Calculated values of minimum direct gaps are tabulated for 10 crystals that contain titanium. The method is revPBE and the program GPAW. Before these calculations, the structures were relaxed with PBEsol. The mean atomic mass column is obtained from the formula, not from the calculations.

```
crystal	mean atomic mass (u)	minimum direct gap (eV)
Cs4TiSnCl12 (P4/mmm)	62	2.410
Ba3HfTi2O9 (Amm2)	55	2.354
ZrHf2TiO8 (Pm)	52	3.096
BaSr2TiWO8 (R3m)	52	3.528
SrTi2PbO6 (I-42m)	49	2.066
BaSr2TiMoO8 (R3m)	45	2.838
TiAl2PbO6 (P4/mmm)	41	1.000
BaCaTi2O6 (Pm)	37	2.273
SrCaTi2O6 (Fm-3m)	32	1.972
TiO2 (P3_121)	27	3.570
```

In this table the mean atomic mass and the minimum direct gap show no clear relation. TiO2 has the largest minimum direct gap in the table (3.570 eV) and TiAl2PbO6 the smallest (1.000 eV).